## Density and mean nearest-neighbour distance of crystals that contain aluminium

Using UPET with PET-OMAD-S, the density and mean nearest-neighbour distance were calculated for 13 crystals that contain aluminium, and the results are collected in the table below. The mean atomic mass in the table is not a result of the calculations. It follows directly from the formula of each crystal.

```
crystal       structure  density (g/cm³)  mean nearest-neighbour distance (Å)  mean atomic mass (u)
Al2BAsN4             Cm            4.304                                 1.76                 24.47
GaAlN2            I-42d            4.739                                 1.91                 31.18
Sc2AlGaO6            R3            4.607                                 1.94                 28.26
YAl2InN4           C2/m            6.029                                 2.12                 39.21
Al8Sn3C3           C2/m            4.120                                 2.14                 43.43
AlIn3N4            C2/m            7.662                                 2.15                 53.43
AlMo4C3        P6_3/mmc            7.919                                 2.20                 55.85
GaAl3As4             Pm            4.088                                 2.45                 56.29
AlIn5Sb4AsN          Pm            5.684                                 2.51                 98.09
AlGa2InSbAs3       Pmm2            5.138                                 2.51                 78.47
AlGa5Bi6           P3m1            7.112                                 2.74                135.79
AlInBi2            P3m1            6.665                                 2.80                139.94
BaSrAl8          P4/nmm            3.276                                 2.81                 44.08
```

Crystals with a higher mean atomic mass mostly have a larger mean nearest-neighbour distance as well, although this is a tendency and not a strict rule. An exception is AlIn5Sb4AsN: its mean atomic mass is higher than that of BaSrAl8 (98.09 u against 44.08 u), yet its mean nearest-neighbour distance is smaller (2.51 Å against 2.81 Å).